Here we compare 11 films that contain titanium by their work function and density of states near the Fermi level. Every value comes from a PBE calculation in SIESTA. The atomic positions and cell shapes are relaxed beforehand with PBEsol.

```
crystal         crystal structure    film  work function (eV)  DOS within 0.2 eV of the Fermi level (states/eV per atom)
Ti2Ni(111)           antifluorite  16.7 Å                 2.3                                                       1.67
TiNi4Mo(110)                 C2/m   5.0 Å                 3.8                                                       1.24
TiMoN(110)                 I4_1md   4.4 Å                 3.2                                                       1.01
HfTi2V2N5(001)               Immm   7.5 Å                 2.9                                                       0.65
TiTaSi4(110)                 F222   6.2 Å                 4.0                                                       0.64
TiNbN2(11-20)               P-6m2   5.8 Å                 3.5                                                       0.63
TiMoN2(11-20)               P-6m2   8.5 Å                 3.6                                                       0.51
Ti3Nb2N5(110)              I4/mmm   8.6 Å                 2.7                                                       0.40
TiNbO4(100)                 I-4m2   3.9 Å                 3.8                                                       0.38
HfTiCN(11-20)                 R3m   4.7 Å                 3.2                                                       0.34
TiC(110)                rock salt   6.1 Å                 3.4                                                       0.23
```

In these crystals, the work function does not follow the density of states near the Fermi level in any clear way. Compare HfTi2V2N5(001) and TiTaSi4(110): almost equal in density of states near the Fermi level (0.65 states/eV per atom and 0.64 states/eV per atom), they part ways in work function (2.9 eV and 4.0 eV).